Here we give the density of states near the Fermi level and volume per atom for 16 crystals of space group P4/mmm. These are calculated values, obtained with PBE in CP2K. Keep in mind that the mean atomic mass is taken from the formula and is not an output of the calculations. With PBE, volumes usually come out slightly larger than measured ones, so the densities are slightly too low.

| crystal | DOS within 0.2 eV of the Fermi level (states/eV per atom) | mean atomic mass (u) | volume per atom (Å³) |
|---|---|---|---|
| Ti4Pd3Ir | 1.361 | 87.9 | 15.78 |
| TiTaN2 | 0.462 | 64.2 | 10.14 |
| NiRuSi4 | 0.355 | 45.4 | 14.30 |
| NbSn2BiO6 | 0.188 | 63.5 | 15.66 |
| TiNbAl6 | 0.299 | 37.8 | 16.00 |
| AgIr3 | 0.785 | 171.1 | 15.23 |
| CaFe2PbO6 | 0.206 | 45.5 | 11.43 |
| NbVSiC | 0.662 | 46.0 | 12.98 |
| TiAgIr2 | 0.805 | 135.0 | 15.15 |
| Ni4PtSi5 | 0.347 | 57.0 | 12.10 |
| HfTiN2 | 0.421 | 63.6 | 10.73 |
| Cs2InAuI6 | 0.126 | 133.9 | 43.70 |
| InH2F | 0.071 | 34.0 | 15.83 |
| Zr2NiPt | 1.144 | 109.1 | 17.82 |
| TaNbCo6 | 0.989 | 78.4 | 12.01 |
| Ta3Pt5W2 | 0.707 | 188.6 | 15.99 |

The volume per atom ranges from 10.14 Å³ for TiTaN2 to 43.70 Å³ for Cs2InAuI6. The mean atomic mass and the volume per atom appear to vary independently here. Compare TiAgIr2 (mean atomic mass 135.0 u, volume per atom 15.15 Å³) with Cs2InAuI6 (mean atomic mass 133.9 u, volume per atom 43.70 Å³). The mean atomic mass nearly agrees, while the volume per atom does not.